This table lists the minimum optical phonon frequency, volume per atom and shear modulus of 10 crystals that contain bismuth, calculated with LDA in CP2K 2026.2.

```
crystal,structure,min. optical phonon at Γ (cm⁻¹),volume per atom (Å³),shear modulus (GPa)
Bi3SbSe6,R3m,23,26.8,28.86
Al3GaBiAs3,R3m,36,24.3,35.24
GeBi2Te3S,R3m,38,28.7,27.36
BiAsTe2S,R3m,46,27.2,25.52
Bi2Sb2Te3S3,R3m,21,27.7,26.36
BiSbSe3,R3m,52,26.4,29.43
Bi2TeSeS,R3m,43,28.0,26.60
Bi2Sb4Te3Se6,C2/m,43,27.9,28.15
Bi2Sb2Te5Se,Pm,39,31.4,24.54
BiSb3S6,R3m,26,23.1,31.44
```

Among these, Al3GaBiAs3 has the highest shear modulus (35.24 GPa) and Bi2Sb2Te5Se has the lowest shear modulus (24.54 GPa). There is a general tendency here: the shear modulus is mostly lower where the volume per atom is larger. GeBi2Te3S doesn't follow this tendency: its volume per atom is larger than that of BiAsTe2S (28.7 Å³ against 27.2 Å³), yet its shear modulus is higher (27.36 GPa against 25.52 GPa).